The table lists the calculated band gap, density and effective electron mass of 9 crystals of space group C2, obtained with PBE in the unnamed code. Unlike the other columns, the mean atomic mass follows directly from the formula.

| crystal | band gap (eV) | mean atomic mass (u) | density (g/cm³) | electron mass (mₑ) |
|---|---|---|---|---|
| Si4Ge3CO16 | 4.291 | 24.93 | 2.95 | 0.593 |
| B3BiO6 | 3.963 | 33.74 | 4.51 | 0.963 |
| HfSi4Ge2SnO16 | 3.739 | 33.78 | 3.31 | 0.748 |
| Si2SnCO8 | 2.959 | 26.24 | 3.42 | 0.675 |
| ZnHg2S3 | 1.606 | 93.79 | 6.15 | 0.467 |
| YSc2Al2GaN6 | 1.158 | 32.21 | 4.91 | 0.422 |
| ZnHg2Se3 | 1.040 | 117.25 | 7.15 | 0.468 |
| Ge3Se2O4 | 1.008 | 48.87 | 3.97 | 0.320 |
| ZnHg2Te3 | 0.643 | 141.56 | 7.38 | 0.233 |

In the table, the highest density belongs to ZnHg2Te3 (7.38 g/cm³) and the lowest density to Si4Ge3CO16 (2.95 g/cm³). The crystals with a higher density mostly also have a higher mean atomic mass.

Against this tendency, YSc2Al2GaN6 has a higher density than HfSi4Ge2SnO16 (4.91 g/cm³ and 3.31 g/cm³) and still a lower mean atomic mass (32.21 u and 33.78 u). Although the atoms of HfSi4Ge2SnO16 are heavier than those of YSc2Al2GaN6, they occupy more room (16.9 Å³ against 10.9 Å³ per atom), which makes HfSi4Ge2SnO16 the less dense of the two. Crystals that contain zinc (3 in the table) average 6.89 g/cm³ in density, the others 3.85 g/cm³.